Covered here: 6 crystals of space group Ima2, each with its mean nearest-neighbour distance, band gap and density as calculated by rev-vdW-DF2 in VASP 6.6.1.

| crystal | mean nearest-neighbour distance (Å) | band gap (eV) | density (g/cm³) |
|---|---|---|---|
| Au2WS4 | 2.27 | 0.000 | 7.4 |
| GePBr | 2.38 | 0.000 | 3.7 |
| SiTeS | 2.29 | 0.761 | 3.5 |
| SiPBr | 2.27 | 0.890 | 2.9 |
| SiSeS | 2.20 | 1.943 | 3.0 |
| BeBrCl | 2.09 | 5.625 | 2.9 |

- Splitting the table, the 3 crystals that contain silicon average 3.1 g/cm³ in density, while the others average 4.7 g/cm³.
- Band gap and density tend to move in opposite directions here: where the band gap is larger, the density is usually lower.
- SiSeS and SiPBr run against this tendency: SiSeS has the larger band gap of the two (1.943 eV against 0.890 eV), yet its density is higher (3.0 g/cm³ against 2.9 g/cm³).